**Calculated density and volume per atom for crystals that contain hafnium**

Calculated density and volume per atom for 11 crystals that contain hafnium are tabulated here. Method: SevenNet-l3i5, program: SevenNet. Mean atomic mass comes from the formula alone, not from the calculations.

| crystal | structure | density (g/cm³) | volume per atom (Å³) | mean atomic mass (u) |
|---|---|---|---|---|
| HfSi2GeO8 | Imm2 | 6.25 | 9.64 | 36.27 |
| HfTi3N4 | Pm-3m | 7.68 | 10.22 | 47.26 |
| ZrHfTi2O8 | P-4m2 | 6.32 | 10.81 | 41.12 |
| ZrHfCrN3 | Imm2 | 9.11 | 11.05 | 60.62 |
| HfGeO4 | P-42_1m | 7.78 | 11.22 | 52.52 |
| HfTiO4 | Pmmm | 6.83 | 11.77 | 48.39 |
| HfSn3O8 | Amm2 | 7.75 | 11.83 | 55.22 |
| Hf2CN | C2/m | 13.06 | 12.17 | 95.75 |
| HfSnO4 | Pnc2 | 8.06 | 12.40 | 60.20 |
| HfRu | CsCl type | 13.57 | 17.10 | 139.78 |
| HfSi | Pnma | 9.99 | 17.16 | 103.29 |

- The volume per atom is largest for HfSi and smallest for HfSi2GeO8, at 17.16 Å³ and 9.64 Å³.
- In most cases a larger volume per atom comes with a higher mean atomic mass.
- Not every pair follows this. For HfTiO4 the volume per atom is 11.77 Å³, for ZrHfCrN3 it is 11.05 Å³, yet the mean atomic mass of HfTiO4, at 48.39 u, is lower than the 60.62 u of ZrHfCrN3.
- Mean volume per atom: 11.28 Å³ for the 6 crystals that contain oxygen, 13.54 Å³ for the rest.